Each row holds one of 6 films that contain nitrogen. The columns give the band gap and mean nearest-neighbour distance, calculated with optB88-vdW in CP2K 2026.2.

| crystal | crystal structure | film | band gap (eV) | mean nearest-neighbour distance (Å) |
|---|---|---|---|---|
| HfNF(100) | Pmn2_1 | 8.3 Å | 2.0 | 2.02 |
| Hf2CN4(11-20) | P-3m1 | 3.5 Å | 1.6 | 1.67 |
| AlInSbN(11-20) | P3m1 | 3.9 Å | 1.4 | 2.08 |
| ZnSiN2(11-20) | P3m1 | 7.6 Å | 1.0 | 1.77 |
| AlGaAsN(11-20) | P3m1 | 5.4 Å | 0.4 | 2.01 |
| TiMoN(110) | I4_1md | 5.9 Å | 0.0 | 1.99 |

These data show no clear dependence of the band gap on the mean nearest-neighbour distance. Among these crystals, the band gap is largest for HfNF(100) (2.0 eV). It is smallest for TiMoN(110) (0.0 eV). HfNF(100) and AlGaAsN(11-20) agree closely in mean nearest-neighbour distance, with 2.02 Å and 2.01 Å. They differ clearly in band gap, with 2.0 eV and 0.4 eV.